**Calculated band gap and shear modulus of crystals of three elements**

For 13 crystals of three elements we compute the band gap and shear modulus with PBE+D3(BJ) in the unnamed plane-wave code. The table gives the values. The formula fixes the mean atomic mass, so this column is not a calculated result.

```
crystal           band gap (eV)  shear modulus (GPa)  mean atomic mass (u)
PtSnTe4 (P3m1)             0.00                16.45                 137.4
ReMo3S8 (P-6m2)            0.00                42.34                  60.9
V2Se3S (P-3m1)             0.00                27.61                  61.8
P4Se5S (Cm)                0.00                26.33                  55.1
VSeS (P3m1)                0.00                38.87                  54.0
ZrPt3Se8 (P-3m1)           0.00                24.44                 109.0
ZrWS4 (P-3m1)              0.00                24.83                  67.2
Hf2SnSe6 (P-3m1)           0.30                23.46                 105.5
Sn3SeS5 (P3m1)             0.78                22.37                  66.2
Nb2Br7Cl (Cm)              0.79                 8.64                  78.1
HfTiCl8 (P2)               2.37                 6.47                  51.0
Cd2BrCl3 (P3m1)            2.88                 9.49                  68.5
Zn2BrCl3 (P3m1)            3.22                11.30                  52.8
```

Sorting by shear modulus, we find that the band gap mostly falls as the shear modulus rises. Hf2SnSe6 departs from this tendency. Its shear modulus is higher than that of PtSnTe4 (23.46 GPa against 16.45 GPa), but its band gap is larger (0.30 eV against 0.00 eV). Zn2BrCl3 and Nb2Br7Cl contradict the tendency too. The shear modulus is 11.30 GPa for Zn2BrCl3 and 8.64 GPa for Nb2Br7Cl, so Zn2BrCl3 has the higher shear modulus, yet the band gap of Zn2BrCl3, at 3.22 eV, is larger than the value of 0.79 eV for Nb2Br7Cl. The largest value of the shear modulus belongs to ReMo3S8 (42.34 GPa) and the smallest to HfTiCl8 (6.47 GPa).